Films that contain rhodium: surface energy and mean nearest-neighbour distance

Below are 12 films that contain rhodium with their surface energy and mean nearest-neighbour distance, each calculated with SevenNet-0 using SevenNet 0.13.0.

| crystal | crystal structure | film | surface energy (J/m²) | mean nearest-neighbour distance (Å) |
|---|---|---|---|---|
| PtRhO4(010) | Cmmm | 6.4 Å | 0.77 | 1.958 |
| CoRhAs(010) | Pnma | 7.6 Å | 1.49 | 2.364 |
| Co2Rh(10-10) | CdI2 type | 11.3 Å | 2.11 | 2.443 |
| TiRhAs(110) | half-Heusler | 8.2 Å | 1.08 | 2.444 |
| Al3NiPtRh(110) | P4mm | 8.3 Å | 1.16 | 2.497 |
| LiRh2As(110) | Heusler | 8.3 Å | 1.11 | 2.519 |
| Al2RhRu(110) | P4/mmm | 6.4 Å | 2.19 | 2.520 |
| LaRhSi3(100) | I4mm | 10.6 Å | 0.95 | 2.527 |
| CuRh(11-20) | WC type | 6.7 Å | 1.83 | 2.544 |
| MnRh(110) | CsCl type | 6.3 Å | 1.63 | 2.560 |
| FeRh(110) | CsCl type | 6.3 Å | 1.63 | 2.565 |
| ThAlRh(10-10) | P-62m | 18.4 Å | 1.06 | 2.751 |

The mean nearest-neighbour distance is largest for ThAlRh(10-10) (2.751 Å) and smallest for PtRhO4(010) (1.958 Å). Mean nearest-neighbour distance and surface energy show no clear relation in this table. The surface energy of Co2Rh(10-10) is 2.11 J/m², that of TiRhAs(110) 1.08 J/m², although their mean nearest-neighbour distance is nearly the same (2.443 Å against 2.444 Å).